### Table of bulk modulus and Debye temperature for crystals of two elements

We calculated the bulk modulus and Debye temperature of 12 crystals of two elements with optPBE-vdW. The calculations were run in VASP 6.6.1. The results are in the table.

```
crystal          bulk modulus (GPa)  elastic Debye temperature (K)
PbO (rock salt)                87.9                            246
MnIn2 (P4/mmm)                 57.7                            264
BaO (rock salt)                71.2                            297
MnGa2 (P4/mmm)                 93.2                            394
Ge3C (P-4m2)                   85.8                            430
SrO (rock salt)                87.5                            434
MnAl2 (P4/mmm)                 98.2                            567
Mn2Al (I4/mmm)                203.1                            638
CaO (rock salt)               108.0                            656
VN (rock salt)                310.4                            822
TiN (rock salt)               273.4                            907
MgO (rock salt)               154.9                            922
```

In the table, the Debye temperature ranges from 246 K for PbO to 922 K for MgO. So MgO has the highest Debye temperature and PbO the lowest Debye temperature. There is a trend in the table. Crystals with a higher bulk modulus tend to have a higher Debye temperature. PbO and BaO go against this trend. The bulk modulus of PbO is higher (87.9 GPa against 71.2 GPa). But its Debye temperature is lower (246 K against 297 K). We can follow one element down its group: MgO 922 K, CaO 656 K, SrO 434 K, BaO 297 K. The Debye temperature drops from each crystal to the next.